This table holds calculated values of band gap and volume per atom for 10 crystals of space group I4_1/a. The calculations used PBEsol and were run in VASP 6.6.1. The mean atomic mass is not a result of the calculations. It follows directly from the formula.

```
crystal	band gap (eV)	mean atomic mass (u)	volume per atom (Å³)
BaMoO4	4.0	49.5	16.34
LaAsO4	4.0	46.3	13.17
YAsO4	3.8	38.0	11.58
TaAlO4	3.5	45.3	9.56
ScAsO4	3.4	30.6	10.30
HfTiO4	3.2	48.4	10.43
Li4HN	1.9	7.1	9.47
CeGeO4	1.7	46.1	11.93
AgS4I	0.0	60.5	26.37
AgIO4	0.0	49.8	13.55
```

The mean atomic mass and the volume per atom tend to move together. Where the mean atomic mass is higher, the volume per atom is mostly larger too. Compare HfTiO4 and CeGeO4: the mean atomic mass is 48.4 u for HfTiO4 and 46.1 u for CeGeO4, while the volume per atom is 10.43 Å³ and 11.93 Å³. Against the tendency, the volume per atom of HfTiO4 is smaller. Each step in ScAsO4 10.30 Å³, YAsO4 11.58 Å³, LaAsO4 13.17 Å³ takes one element one period further down its group, and each step raises the volume per atom. At the top of the volume per atom range stands AgS4I with 26.37 Å³. At the bottom stands Li4HN with 9.47 Å³.